# Crystals that contain germanium: effective electron mass and band gap

The effective electron mass and band gap listed here for 10 crystals that contain germanium are calculated values (GLLB-SC, GPAW). Relaxation of the structures had been done earlier, with PBE.

| crystal | structure | electron mass (mₑ) | band gap (eV) |
|---|---|---|---|
| SiGePb2C4 | P3m1 | 0.06 | 0.46 |
| Ge3Sn3N8 | R3 | 0.15 | 1.45 |
| Ge3N4 | Fd-3m | 0.18 | 2.97 |
| Ge3TeSeS | Cm | 0.21 | 1.06 |
| GeSnO4 | P-42_1m | 0.23 | 2.46 |
| GeO2 | Pbcn | 0.24 | 3.26 |
| Ge6Sn3Te3SeS5 | P31m | 0.27 | 0.82 |
| Si3Ge3N8 | Imm2 | 0.39 | 3.81 |
| GeO2 | Pnma | 0.43 | 5.11 |
| SiGeN2O | Cm | 0.46 | 5.59 |

SiGeN2O has the largest band gap in the table (5.59 eV), and SiGePb2C4 has the smallest band gap (0.46 eV). In this table, a larger effective electron mass usually comes with a larger band gap. The tendency fails for Ge6Sn3Te3SeS5 compared with Ge3N4. Its effective electron mass is larger (0.27 mₑ against 0.18 mₑ), but its band gap is smaller (0.82 eV against 2.97 eV). If the table is split, the 4 crystals that contain oxygen come to a mean band gap of 4.11 eV, the rest to 1.76 eV.

Such calculations cannot tell whether all of these crystals can be prepared. Some of them are known only on paper.